## Density and Poisson's ratio for a set of crystals of space group P4/mmm that contain cobalt

Here you find 12 crystals of space group P4/mmm that contain cobalt. For each of them, the density and Poisson's ratio were calculated with PBE in the unnamed code, and the table shows the results.

\begin{tabular}{lrr}
\hline
crystal & density (g/cm³) & Poisson's ratio \\
\hline
CoAu & 14.556 & 0.35 \\
Al2CoPt & 9.659 & 0.34 \\
FeCoNi2 & 8.686 & 0.28 \\
FeCo2Ni & 8.685 & 0.30 \\
InFe2Co & 8.662 & 0.33 \\
MnFe6Co & 8.197 & 0.29 \\
ZnFe2Co & 8.172 & 0.32 \\
Al2CoRh & 7.108 & 0.26 \\
Al2CoRu & 7.005 & 0.25 \\
TiAlCo2 & 6.437 & 0.28 \\
CoSnPF & 5.347 & 0.29 \\
Y2Al8Co & 3.783 & 0.19 \\
\hline
\end{tabular}

On the whole, the Poisson's ratio rises with the density: where the density is higher, the Poisson's ratio is mostly higher too. FeCoNi2 and ZnFe2Co go against this tendency. The density is 8.686 g/cm³ for FeCoNi2 and 8.172 g/cm³ for ZnFe2Co, so it is higher for FeCoNi2, but the Poisson's ratio of FeCoNi2 is lower: 0.28 compared with 0.32. Comparing Al2CoRh with CoSnPF gives another case of this kind. Of the two, Al2CoRh has the higher density (7.108 g/cm³, compared with 5.347 g/cm³), yet its Poisson's ratio (0.26) is lower than that of CoSnPF (0.29).

As a rule, PBE gives slightly too large volumes and hence slightly too low densities.